The table lists the distance to the site's neighbours and change in volume per atom of 6 point defects in crystals that contain phosphorus, calculated with PBEsol in the unnamed plane-wave code.

```json
[
  {"crystal": "Al4Ga3P7", "crystal structure": "R3m", "defect": "14.3% Sn", "mean distance to neighbours (Å)": 2.644, "change in volume (%)": 4.821},
  {"crystal": "Ga2In6As7P", "crystal structure": "Pm", "defect": "Te-doped, cell of 32 atoms", "mean distance to neighbours (Å)": 2.872, "change in volume (%)": 2.329},
  {"crystal": "GaAlP2", "crystal structure": "P3m1", "defect": "12.5% Se", "mean distance to neighbours (Å)": 2.527, "change in volume (%)": 1.878},
  {"crystal": "WP2", "crystal structure": "Cmc2_1", "defect": "Ge-doped, cell of 36 atoms", "mean distance to neighbours (Å)": 2.270, "change in volume (%)": 0.632},
  {"crystal": "TaNbP2", "crystal structure": "Imm2", "defect": "Si-doped, cell of 36 atoms", "mean distance to neighbours (Å)": 2.555, "change in volume (%)": 0.369},
  {"crystal": "AuPO4", "crystal structure": "C2/c", "defect": "Pt-doped, cell of 36 atoms", "mean distance to neighbours (Å)": 1.952, "change in volume (%)": 0.168}
]
```

In most cases, the crystals with the larger distance to the site's neighbours also have the larger change in volume per atom. The tendency does not hold for Te-doped Ga2In6As7P and Al4Ga3P7 with 14.3% Sn. Although Te-doped Ga2In6As7P has a larger distance to the site's neighbours, 2.872 Å compared with 2.644 Å, its change in volume per atom of 2.329 % is smaller than the 4.821 % of Al4Ga3P7 with 14.3% Sn.